I've put the volume per atom and formation energy of 7 crystals of space group I4_1md that contain silicon into the table below. The figures come from PET-OMat-S calculations run in UPET. I worked out the mean atomic mass from each formula, so it isn't a product of the calculations.

| crystal | mean atomic mass (u) | volume per atom (Å³) | formation energy (eV/atom) |
|---|---|---|---|
| TiSiN | 30 | 11.44 | −0.5031 |
| WMoSi2Ge2 | 80 | 14.49 | −0.1851 |
| TiMoSi | 57 | 16.35 | 0.1706 |
| LaNiSi | 75 | 20.37 | −0.7230 |
| CeAlSi | 65 | 21.38 | −0.5841 |
| LaPtSi | 121 | 22.38 | −1.1546 |
| LaAlSi | 65 | 22.93 | −0.6697 |

Broadly, the higher the formation energy, the smaller the volume per atom, though the rule is not strict. Take TiMoSi and TiSiN, which do not fit: the formation energy of TiMoSi is higher (0.1706 eV/atom, against −0.5031 eV/atom for TiSiN), whilst its volume per atom is larger (16.35 Å³, against 11.44 Å³).

If you take the 3 crystals that contain lanthanum, their mean volume per atom comes to 21.89 Å³, against 15.91 Å³ for the remainder. The volume per atom ranges from 11.44 Å³ for TiSiN up to 22.93 Å³ for LaAlSi.